## Table of mean nearest-neighbour distance, density and density of states near the Fermi level for a set of crystals of space group Fm-3m that contain osmium

Calculations with PBEsol in VASP 6.6.1 have now been completed for 11 crystals of space group Fm-3m that contain osmium, and the table presents the resulting mean nearest-neighbour distance, density and density of states near the Fermi level. Unlike the other columns, the mean atomic mass was not calculated but derived from the formula.

| crystal | mean atomic mass (u) | mean nearest-neighbour distance (Å) | density (g/cm³) | DOS within 0.2 eV of the Fermi level (states/eV per atom) |
|---|---|---|---|---|
| Sr2ZnOsO6 | 52.68 | 2.11 | 7.08 | 0.370 |
| Sr2CdOsO6 | 57.39 | 2.14 | 6.93 | 0.397 |
| Sr2MgOsO6 | 48.58 | 2.10 | 6.63 | 0.427 |
| Sr2HgOsO6 | 66.21 | 2.15 | 7.69 | 0.440 |
| Ca2MgOsO6 | 39.07 | 2.08 | 5.59 | 0.450 |
| Sr2CaOsO6 | 50.15 | 2.14 | 6.03 | 0.475 |
| Na2OsBr6 | 79.51 | 2.71 | 4.71 | 0.486 |
| Ba2CaOsO6 | 60.10 | 2.16 | 6.87 | 0.508 |
| K2OsBr6 | 83.09 | 2.73 | 4.67 | 0.521 |
| NaSr2OsS6 | 58.08 | 2.54 | 4.37 | 0.882 |
| GaOs3 | 160.10 | 2.64 | 18.85 | 1.020 |

The values of mean nearest-neighbour distance are bounded by those of K2OsBr6 and Ca2MgOsO6, at 2.73 Å and 2.08 Å respectively. Crystals with a larger mean nearest-neighbour distance tend to have a higher mean atomic mass as well, although the relation is not strict.

This does not hold for NaSr2OsS6 and Sr2HgOsO6. The mean nearest-neighbour distance is 2.54 Å for NaSr2OsS6 and 2.15 Å for Sr2HgOsO6, while the mean atomic mass is 58.08 u and 66.21 u, so the mean atomic mass of NaSr2OsS6 is lower. The mean nearest-neighbour distance increases steadily along the series Sr2ZnOsO6 2.11 Å, Sr2CdOsO6 2.14 Å, Sr2HgOsO6 2.15 Å, in which one element is replaced by the next heavier member of its group.